### Values of density and volume per atom in crystals of the ReO3 type

For 6 crystals of the ReO3 type, the density and volume per atom given below were calculated with MACE-MPA-0 using MACE.

| crystal | density (g/cm³) | volume per atom (Å³) |
|---|---|---|
| Na3P | 1.01 | 41.0 |
| ScCl3 | 1.99 | 31.5 |
| ScF3 | 2.50 | 16.9 |
| ScBr3 | 3.10 | 38.1 |
| Cu3P | 4.42 | 20.8 |
| Cu3N | 6.12 | 13.9 |

As the volume per atom increases, the density tends to decrease. One departure from the trend concerns ScBr3 and ScCl3. The volume per atom is 38.1 Å³ for ScBr3 and 31.5 Å³ for ScCl3, while the density is 3.10 g/cm³ and 1.99 g/cm³ respectively, so the density of ScBr3 is higher. ScBr3 is denser than ScCl3 despite occupying more volume per atom. Its atoms are heavier on average, with a mean atomic mass of 71.2 u compared with 37.8 u, and this accounts for the difference. Along the series ScF3 16.9 Å³, ScCl3 31.5 Å³, ScBr3 38.1 Å³, in which a single element descends one group, each step gives a higher value of the volume per atom.